### Mean nearest-neighbour distance and formation energy for crystals that contain tin

For a first look at crystals that contain tin, the table shows the mean nearest-neighbour distance and formation energy of 17 of them, as calculated with SevenNet-l3i5 in SevenNet.

| crystal | structure | mean nearest-neighbour distance (Å) | formation energy (eV/atom) |
|---|---|---|---|
| Si2SnO6 | C222 | 1.66 | -2.266 |
| SiGeSn2 | P3m1 | 2.60 | 0.135 |
| CdCu2SnSe4 | I-42m | 2.50 | -0.376 |
| Sc3SnC | Pm-3m | 2.46 | -0.810 |
| Ti4AlW2Sn | R-3m | 2.71 | -0.200 |
| Hf2Sn2S5O3 | Cm | 2.22 | -1.397 |
| KScSn2O6 | P4/mmm | 2.17 | -1.813 |
| Si5Sn | Cmc2_1 | 2.40 | 0.236 |
| Si8Ge3Sn | P3m1 | 2.41 | 0.065 |
| ZnSnO3 | C2/m | 2.01 | -1.506 |
| TaNb3Ge4Sn2Sb2 | I4mm | 2.76 | -0.254 |
| SnPb3 | R3m | 3.00 | 0.180 |
| Zn4CdSnO6 | Cm | 2.04 | -1.241 |
| HfSnPb4Sb2O13 | Cm | 2.10 | -1.720 |
| SiSn | zinc blende | 2.63 | 0.156 |
| Cu3Pd3Sn2 | R-3m | 2.66 | -0.238 |
| TiSn3O8 | P3m1 | 1.88 | -1.683 |

Crystals with a larger mean nearest-neighbour distance mostly have a higher formation energy as well. Here is one case that does not fit: the mean nearest-neighbour distance is 2.76 Å for TaNb3Ge4Sn2Sb2 and 2.40 Å for Si5Sn, while the formation energy is -0.254 eV/atom for TaNb3Ge4Sn2Sb2 and 0.236 eV/atom for Si5Sn, so TaNb3Ge4Sn2Sb2 has the lower formation energy of the two. The mean nearest-neighbour distance runs from 1.66 Å for Si2SnO6 up to 3.00 Å for SnPb3.